## Worked example: maximum gap near the Fermi level and defect formation energy of point defects in crystals that contain hafnium

Here 8 point defects in crystals that contain hafnium are compared by their maximum gap near the Fermi level and defect formation energy, each value calculated with PBE as implemented in VASP.

| crystal | crystal structure | defect | max. gap near the Fermi level (eV) | defect formation energy (eV) |
|---|---|---|---|---|
| HfSn2Se2S4 | – | Sn vacancy (next to 3 S and 3 Se), sheet, cell of 26 atoms | 0.5 | 2.27 |
| Hf2VAlO8 | I-4 | O vacancy (next to 1 V), cell of 23 atoms | 1.0 | 4.23 |
| HfTiPb2O6 | I4mm | O vacancy (next to 1 Ti), cell of 29 atoms | 1.4 | 5.03 |
| HfTiO4 | P-42_1m | Ti-on-Hf antisite, cell of 24 atoms | 2.3 | 1.52 |
| Zr2HfSiO8 | Cmmm | Hf vacancy, cell of 47 atoms | 2.3 | 14.42 |
| HfSiO4 | I4_1/amd | O vacancy, cell of 35 atoms | 3.1 | 5.70 |
| Li2HfF6 | P-31m | Hf interstitial, cell of 28 atoms | 4.2 | 5.28 |
| MgHf2ZnO6 | R3 | Hf vacancy (site 2 of 2), cell of 39 atoms | 4.2 | 15.63 |

At the top of the range stands the Hf vacancy in MgHf2ZnO6, with a defect formation energy of 15.63 eV. At the bottom stands the Ti-on-Hf antisite in HfTiO4, with 1.52 eV. If the rows are compared pairwise, the one with the larger maximum gap near the Fermi level usually also has the higher defect formation energy. Compare the Ti-on-Hf antisite in HfTiO4 with the O vacancy in Hf2VAlO8. With 2.3 eV against 1.0 eV, the Ti-on-Hf antisite in HfTiO4 has the larger maximum gap near the Fermi level, and still its defect formation energy is lower: 1.52 eV against 4.23 eV.

All defects here are neutral. Their energies refer to atoms exchanged with the pure elements.